### Films that contain tellurium compared by surface energy and density of states near the Fermi level

I ran PBEsol calculations in VASP 6.6.1 for 13 films that contain tellurium, and the table collects the resulting surface energy and density of states near the Fermi level.

```
crystal          crystal structure    film  surface energy (J/m²)  DOS within 0.2 eV of the Fermi level (states/eV per atom)
SnTe2(001)                    Pa-3   3.7 Å                    0.3                                                       0.13
InPb4Te5(110)               I4/mmm   9.6 Å                    0.3                                                       0.21
Tl2SnPbTe4(100)               C2/m  14.8 Å                    0.3                                                       0.35
ZnSnTeC(11-20)                 R3m   5.7 Å                    0.4                                                       0.36
CsTaTe3(10-10)            P6_3/mmc  13.8 Å                    0.1                                                       0.38
Cr2Te3(11-20)                  R-3   6.8 Å                    0.6                                                       0.41
Cr3Te2Se(11-20)              P-6m2   5.7 Å                    0.6                                                       0.42
PtTe(10-11)                   R-3m  13.5 Å                    0.9                                                       0.54
PdTeSe(11-20)                 P3m1   7.8 Å                    0.8                                                       0.55
InAgTeS(11-20)                 R3m   5.9 Å                    0.5                                                       0.63
CuTe(110)                rock salt   7.6 Å                    0.7                                                       0.63
NiTe(11-20)              NiAs type   6.0 Å                    0.7                                                       0.72
MnFeTe2(11-20)               P-3m1   4.1 Å                    0.6                                                       1.58
```

The surface energy and the density of states near the Fermi level largely move in step: the higher the one, the higher the other, as a rule. PtTe(10-11) and MnFeTe2(11-20) break the pattern. With 0.9 J/m², PtTe(10-11) has the higher surface energy (against 0.6 J/m² for MnFeTe2(11-20)), while its density of states near the Fermi level of 0.54 states/eV per atom is lower than the 1.58 states/eV per atom of MnFeTe2(11-20).